Crystals that contain gallium: calculated density, formation energy and mean nearest-neighbour distance

I calculated the density, formation energy and mean nearest-neighbour distance of 12 crystals that contain gallium with PET-OMAD-S+D3(BJ) in UPET 0.3.1 and list the results in the table below.

| crystal | structure | density (g/cm³) | formation energy (eV/atom) | mean nearest-neighbour distance (Å) |
|---|---|---|---|---|
| GaIn2N3 | P3m1 | 6.81 | −0.2052 | 2.0353 |
| GaAs | Pa-3 | 5.99 | −0.1741 | 2.4177 |
| Sc5GaIn2N8 | Cm | 5.99 | −1.3759 | 2.1929 |
| Ga2InSb3 | P3m1 | 5.83 | −0.0243 | 2.6425 |
| GaIn2As3 | Imm2 | 5.69 | −0.1646 | 2.4900 |
| ScGaN2 | Pmn2_1 | 4.81 | −1.2313 | 1.9671 |
| ScAl3Ga4N8 | Pm | 4.80 | −1.1177 | 1.9111 |
| ScGaN2 | P3m1 | 4.74 | −1.1976 | 1.9703 |
| Ga2InP3 | P3m1 | 4.53 | −0.2726 | 2.3612 |
| ZnGa2S4 | I-42m | 4.06 | −0.8396 | 2.2797 |
| ZnGa2S4 | P-42m | 4.05 | −0.8398 | 2.2794 |
| AlGaInP3 | P1 | 3.96 | −0.3311 | 2.3644 |

At the upper end of the mean nearest-neighbour distance values lies Ga2InSb3 with 2.6425 Å. At the lower end lies ScAl3Ga4N8 with 1.9111 Å. Crystals with a larger mean nearest-neighbour distance tend to have a higher formation energy as well. An exception: Sc5GaIn2N8 has a larger mean nearest-neighbour distance than ScAl3Ga4N8 (2.1929 Å against 1.9111 Å), yet its formation energy of −1.3759 eV/atom is lower than the −1.1177 eV/atom of ScAl3Ga4N8. I find another exception in ZnGa2S4 (I-42m) and GaIn2N3. With 2.2797 Å against 2.0353 Å, ZnGa2S4 (I-42m) has the larger mean nearest-neighbour distance, but its formation energy is lower than that of GaIn2N3, at −0.8396 eV/atom compared with −0.2052 eV/atom. The calculations say nothing about whether each of these crystals can be produced, and some have so far only been described on paper.